For 8 crystals that contain oxygen, the minimum direct gap, birefringence and refractive index come from calculations with r2SCAN+D3(BJ)-ATM in the unnamed plane-wave code. The table collects them. All structures come from an earlier relaxation with r2SCAN. The calculations do not give the mean atomic mass. It is derived from the formula of each crystal.

| crystal | structure | mean atomic mass (u) | minimum direct gap (eV) | birefringence, extraordinary less ordinary index | long-wavelength refractive index |
|---|---|---|---|---|---|
| Ba3Ta2O8 | R-3m | 69.38 | 5.3 | 0.03 | 1.861 |
| Sr3Ta2O8 | R-3m | 57.90 | 4.9 | 0.03 | 1.827 |
| Ba3As2O8 | R-3m | 53.06 | 5.4 | 0.02 | 1.814 |
| NaZr2BiO6 | R3 | 51.04 | 3.7 | −0.10 | 2.183 |
| Ba3P2O8 | R-3m | 46.30 | 6.0 | −0.01 | 1.764 |
| Sr2ZrTiO6 | I4/m | 41.03 | 3.1 | 0.01 | 2.200 |
| Ga2O3 | R-3c | 37.49 | 3.8 | −0.03 | 2.001 |
| Sc2AlInO6 | R3 | 32.77 | 4.6 | −0.05 | 2.023 |

- The 3 crystals that contain barium have a mean birefringence of 0.01. The others have a mean of -0.03.
- The birefringence and the mean atomic mass tend to rise together. A higher birefringence usually comes with a higher mean atomic mass.
- Sr2ZrTiO6 and NaZr2BiO6 go against this. Sr2ZrTiO6 has a higher birefringence (0.01 against -0.10), yet its mean atomic mass is lower (41.03 u against 51.04 u).